**Calculated mean nearest-neighbour distance, band gap, surface energy and electron affinity of films that contain sulfur**

Listed here are 8 films that contain sulfur with their mean nearest-neighbour distance, band gap, surface energy and electron affinity, calculated at the PBE level using VASP.

```
crystal            crystal structure    film  mean nearest-neighbour distance (Å)  band gap (eV)  surface energy (J/m²)  electron affinity (eV)
La2SnS5(100)                    Pbam   7.9 Å                                2.685           0.95                    0.3                     5.2
TiTl2As2S6(10-10)                P-3   5.7 Å                                2.440           0.95                    0.2                     3.9
Cd2SeS(11-20)                   R-3m   4.0 Å                                2.539           1.07                    0.3                     4.3
ZnHg2SeS2(11-20)                P3m1   4.2 Å                                2.420           1.56                    0.1                     4.2
Zn3SO2(100)                     Imm2   7.0 Å                                1.993           1.78                    0.5                     4.3
Na4SnS4(001)                 P-42_1c   3.5 Å                                2.586           2.13                    0.3                     3.5
KLi2PS4(100)                   I-42m  16.3 Å                                2.307           2.40                    0.2                     3.4
CsLuS2(11-20)                   R-3m   8.1 Å                                2.822           2.44                    0.4                     1.7
```

A larger electron affinity usually goes with a smaller band gap in this table. The tendency does not hold for Zn3SO2(100) and TiTl2As2S6(10-10). The electron affinity is 4.3 eV for Zn3SO2(100) and 3.9 eV for TiTl2As2S6(10-10), so it is larger for Zn3SO2(100), whereas the band gap of Zn3SO2(100) (1.78 eV) is larger than that of TiTl2As2S6(10-10) (0.95 eV). The electron affinity is largest for La2SnS5(100) and smallest for CsLuS2(11-20), with values of 5.2 eV and 1.7 eV.